Crystals that contain aluminium: minimum optical phonon frequency, effective hole mass and effective electron mass

Below are 14 crystals that contain aluminium with their minimum optical phonon frequency, effective hole mass and effective electron mass, all calculated with r2SCAN using GPAW.

| crystal | structure | min. optical phonon at Γ (cm⁻¹) | hole mass (mₑ) | electron mass (mₑ) |
|---|---|---|---|---|
| Al2AsP | P-4m2 | 130.8 | 0.309 | 0.297 |
| AlP | wurtzite | 111.5 | 0.460 | 0.321 |
| Al4As3P | P-43m | 109.1 | 0.287 | 0.304 |
| Al4As3P | P-4m2 | 90.1 | 0.289 | 0.308 |
| AlInAs2 | P-4m2 | 76.0 | 0.169 | 0.086 |
| GaAlAs2 | R3m | 70.8 | 0.181 | 0.089 |
| Al2SbAs | R3m | 64.8 | 0.228 | 0.133 |
| Ga3AlAs4 | Amm2 | 63.1 | 0.152 | 0.071 |
| Al2SbAs | P3m1 | 62.0 | 0.266 | 0.135 |
| AlIn2As3 | Imm2 | 59.0 | 0.134 | 0.057 |
| AlGaSbAs | P3m1 | 53.3 | 0.172 | 0.156 |
| AlIn2Sb3 | Imm2 | 50.0 | 0.100 | 0.041 |
| AlInSbP | P-4m2 | 49.3 | 0.173 | 0.101 |
| AlAuTe2 | I-42d | 20.0 | 0.180 | 0.077 |

Crystals with a larger effective hole mass mostly have a higher minimum optical phonon frequency. Al2SbAs (P3m1) breaks this tendency: its effective hole mass is larger than that of AlInAs2 (0.266 mₑ against 0.169 mₑ), yet its minimum optical phonon frequency is lower (62.0 cm⁻¹ against 76.0 cm⁻¹). At 130.8 cm⁻¹, the minimum optical phonon frequency of Al2AsP is the highest. At 20.0 cm⁻¹, that of AlAuTe2 is the lowest. GaAlAs2 and AlAuTe2 nearly match in effective hole mass (0.181 mₑ, 0.180 mₑ). In minimum optical phonon frequency they clearly do not (70.8 cm⁻¹, 20.0 cm⁻¹). The mean minimum optical phonon frequency is 98.2 cm⁻¹ among the 5 crystals that contain phosphorus and 57.7 cm⁻¹ among the rest.